Here you will find 11 crystals that contain silicon with their volume per atom and density, each value calculated using PBE as implemented in GPAW 26.7.0.

| crystal | volume per atom (Å³) | density (g/cm³) |
|---|---|---|
| SiGe3O8 (P2/m) | 9.3 | 5.5 |
| RhSi (P2_1/c) | 13.6 | 8.0 |
| Si4GeSn2C5 (Pm) | 13.9 | 4.8 |
| TaWSi4 (P4/mmm) | 14.2 | 9.3 |
| Si5GeC2 (Pmm2) | 15.2 | 3.2 |
| Si2GeC (Ama2) | 15.8 | 3.7 |
| ZrSi2 (Fddd) | 16.6 | 4.9 |
| Ta3Si (Pm-3n) | 16.9 | 14.1 |
| Li18Si3Pb5 (P3m1) | 18.3 | 4.3 |
| Si3Sn5C4 (Pm) | 18.8 | 5.3 |
| ZnCu2SiSe4 (I-4) | 21.9 | 5.1 |

At 14.1 g/cm³, Ta3Si tops the table in density, while Si5GeC2 sits at the bottom with 3.2 g/cm³. Within this table, the volume per atom and the density look unrelated. Density is the mean atomic mass divided by the volume per atom. With the mass in u and the volume in Å³, multiplying by 1.6605 gives g/cm³. With a volume per atom of 16.6 Å³, ZrSi2 is close to Ta3Si at 16.9 Å³. Their densities are not close, though, at 4.9 g/cm³ and 14.1 g/cm³.